Calculated density, volume per atom and formation energy of crystals of space group Amm2

Calculations with PET-OMat-S+D3(BJ), run in UPET, supplied the density, volume per atom and formation energy of the 18 crystals of space group Amm2 collected in the table below.

```
crystal,density (g/cm³),volume per atom (Å³),formation energy (eV/atom)
Al3B3As4P2,3.302,19.90,0.421
AlGaIn2AsP3,4.384,23.40,-0.294
B2PN,2.294,12.05,-0.229
ZnCd3TeSe2S,5.411,27.63,-0.494
GaB5P3N3,2.815,12.72,-0.084
GaAl3As4,4.097,22.82,-0.380
Sc6AlGa2InN10,5.278,10.87,-1.357
In4SbAs2P,5.384,29.37,-0.112
Al3B3P2N4,2.420,13.23,-0.514
AlB5As6,3.727,19.70,0.545
InB5P3N3,3.172,13.26,0.119
Al4SbP3,3.013,22.23,-0.387
ZnCd3Te3S,5.564,30.49,-0.385
CdHg3SeS3,6.939,26.60,-0.289
Al3BAs4,3.976,20.44,-0.166
AlIn3As2P2,4.749,25.49,-0.235
In4Sb3As,5.590,33.40,-0.052
AlIn3P2N2,5.115,18.72,-0.154
```

There is a general trend linking the two properties. Crystals whose volume per atom is larger mostly have a density that is higher too. Not every crystal follows suit. Although Al4SbP3 exceeds Sc6AlGa2InN10 in volume per atom, with 22.23 Å³ against 10.87 Å³, its density of 3.013 g/cm³ is lower than that of Sc6AlGa2InN10, which is 5.278 g/cm³. A handy rule links these quantities: density equals mean atomic mass over volume per atom. Taking the mass in u and the volume in Å³, a factor of 1.6605 converts the result to g/cm³. Taken as a group, the 6 crystals that contain nitrogen reach an average volume per atom of 13.47 Å³, whereas the rest average 25.12 Å³.